## Volume per atom and density of crystals of space group Cm

These 13 crystals of space group Cm are listed with their volume per atom and density, which we calculated with PBE in the unnamed plane-wave code. Unlike the other columns, the mean atomic mass is fixed by the formula rather than calculated.

```
crystal       mean atomic mass (u)  volume per atom (Å³)  density (g/cm³)
MgS                          28.18                  23.1             2.02
NaF                          20.99                  14.1             2.48
Al6N                         25.13                  15.5             2.69
SiP5                         30.49                  16.5             3.06
AlN                          20.49                  10.7             3.19
ScAl3N4                      22.74                  11.6             3.26
SiC7                         14.02                   7.0             3.35
ZnS                          48.72                  20.2             4.01
MgBe2Te3                     70.85                  26.2             4.49
TiSn2O6                      42.36                  12.8             5.50
Sn2PbS3                      90.13                  26.2             5.72
In5Bi7Te5Se7                134.49                  32.0             6.98
BiTe                        168.29                  33.2             8.42
```

As the volume per atom goes up, the mean atomic mass mostly goes up with it. The trend fails for MgS and TiSn2O6. MgS leads in volume per atom, 23.1 Å³ to 12.8 Å³, and yet its mean atomic mass of 28.18 u is lower than the 42.36 u of TiSn2O6. Split the table: the 3 crystals that contain tellurium average 30.5 Å³ in volume per atom, the remaining ones 15.8 Å³.

The volumes come from PBE, which usually puts them slightly above measured values. As a result, densities are slightly too low.